Table of density of states near the Fermi level, minimum optical phonon frequency, volume per atom and maximum zone-centre phonon frequency without LO shift, crystals of space group Fm-3m that contain tin

For 6 crystals of space group Fm-3m that contain tin, density of states near the Fermi level, minimum optical phonon frequency, volume per atom and maximum zone-centre phonon frequency without LO shift were computed. The method was r2SCAN, and the program was the unnamed code. The table shows the results.

| crystal | DOS within 0.2 eV of the Fermi level (states/eV per atom) | min. optical phonon at Γ (cm⁻¹) | volume per atom (Å³) | max. phonon at Γ, no LO shift (cm⁻¹) |
|---|---|---|---|---|
| Ti3Sn | 0.53 | 165.56 | 17.9 | 249.51 |
| Ni3Sn | 0.66 | 165.21 | 12.6 | 239.41 |
| Zr3Sn | 1.50 | 121.67 | 22.1 | 179.64 |
| Hf3Sn | 1.48 | 91.73 | 21.3 | 159.43 |
| Ca6SnBiN2 | 0.44 | 83.92 | 23.3 | 397.40 |
| YSn3 | 0.67 | 62.59 | 27.5 | 100.16 |

The density of states near the Fermi level is highest for Zr3Sn (1.50 states/eV per atom) and lowest for Ca6SnBiN2 (0.44 states/eV per atom). Where the density of states near the Fermi level is higher, the maximum zone-centre phonon frequency without LO shift is mostly lower.

Compare Zr3Sn and YSn3. For Zr3Sn, the density of states near the Fermi level is 1.50 states/eV per atom, for YSn3 it is 0.67 states/eV per atom. So the density of states near the Fermi level of Zr3Sn is higher. But the maximum zone-centre phonon frequency without LO shift of Zr3Sn, 179.64 cm⁻¹, is higher than that of YSn3, 100.16 cm⁻¹. For Ni3Sn and YSn3, the density of states near the Fermi level is close: 0.66 states/eV per atom and 0.67 states/eV per atom. The maximum zone-centre phonon frequency without LO shift, however, is 239.41 cm⁻¹ for Ni3Sn and 100.16 cm⁻¹ for YSn3. Series with one element moving down a group: Ti3Sn 0.53 states/eV per atom, Zr3Sn 1.50 states/eV per atom, Hf3Sn 1.48 states/eV per atom. The density of states near the Fermi level does not change in one direction throughout.